### Volume per atom and maximum zone-centre phonon frequency without LO shift for a set of crystals that contain chromium

This table summarizes calculated values of volume per atom and maximum zone-centre phonon frequency without LO shift for 14 crystals that contain chromium. Each value comes from PBEsol, as implemented in the unnamed plane-wave code.

| crystal | structure | volume per atom (Å³) | max. phonon at Γ, no LO shift (cm⁻¹) |
|---|---|---|---|
| CrB4 | Immm | 7.28 | 962 |
| YCr2B6 | Immm | 8.96 | 928 |
| TiNbCr2O8 | Cmmm | 10.23 | 781 |
| TaCr3CN3 | P3m1 | 8.71 | 750 |
| CrIn2TeO8 | Cmmm | 11.75 | 743 |
| TaCrO4 | Pmn2_1 | 11.78 | 740 |
| CrSbO3 | R3c | 11.74 | 683 |
| MgCrO2 | R-3m | 9.03 | 528 |
| CrSi2 | fluorite | 14.60 | 326 |
| CrS | NiAs type | 13.37 | 326 |
| ScCr2 | P6_3/mmc | 14.34 | 308 |
| Nb5Cr4W | P4/mmm | 14.82 | 283 |
| Ti8Cr | I4/mmm | 15.93 | 255 |
| Hf8Cr | I4/mmm | 20.26 | 188 |

Crystals with a higher maximum zone-centre phonon frequency without LO shift tend to have a smaller volume per atom. An example of an exception is provided by CrIn2TeO8 and MgCrO2. The maximum zone-centre phonon frequency without LO shift is higher for CrIn2TeO8 (743 cm⁻¹) than for MgCrO2 (528 cm⁻¹), but the volume per atom is larger for CrIn2TeO8, at 11.75 Å³ against 9.03 Å³. The volume per atom ranges from 7.28 Å³ for CrB4 to 20.26 Å³ for Hf8Cr.